Results for crystals that contain arsenic: mean nearest-neighbour distance and density

Calculations with LDA in CP2K provided the mean nearest-neighbour distance and density of 16 crystals that contain arsenic, which are listed in the table below. Unlike the other columns, the mean atomic mass is obtained from the formula rather than from the calculations.

```
crystal      structure  mean atomic mass (u)  mean nearest-neighbour distance (Å)  density (g/cm³)
Al2Ga2AsN3          Cm                    39                                1.982             4.90
AlB2As3           Fmm2                    46                                1.991             3.71
Ti2AsC            R-3m                    46                                2.247             5.95
InB5As6           Amm2                    52                                1.978             4.49
GaB3Sb2AsP          Pm                    56                                2.121             5.59
Ga3In2As2N3        R3m                    63                                2.084             6.42
Al4Sb3As         Pm-3m                    69                                2.780             5.29
Ga4SbAs3          Amm2                    78                                2.457             5.49
In2AsN            P3m1                    80                                2.278             6.34
CdGeAs2           Aem2                    84                                2.444             5.67
In5As3P2          Imm2                    86                                2.564             5.39
Ga2In2SbAs3       Amm2                    89                                2.526             5.65
Cd2GeSnAs4        Aem2                    89                                2.495             5.73
Ga6Sb5As            Cm                    92                                2.561             5.68
SbAsTe2S           R3m                    97                                2.815             6.09
GaIn3Sb2As2       Fmm2                   101                                2.578             5.76
```

The mean atomic mass and the mean nearest-neighbour distance tend to rise together: where the mean atomic mass is higher, the mean nearest-neighbour distance is mostly larger too. The trend does not hold for Cd2GeSnAs4 and Al4Sb3As. Although the mean atomic mass of Cd2GeSnAs4 is higher, at 89 u compared with 69 u, its mean nearest-neighbour distance is smaller: 2.495 Å against 2.780 Å. Of all entries, SbAsTe2S shows the largest mean nearest-neighbour distance and InB5As6 the smallest, with values of 2.815 Å and 1.978 Å.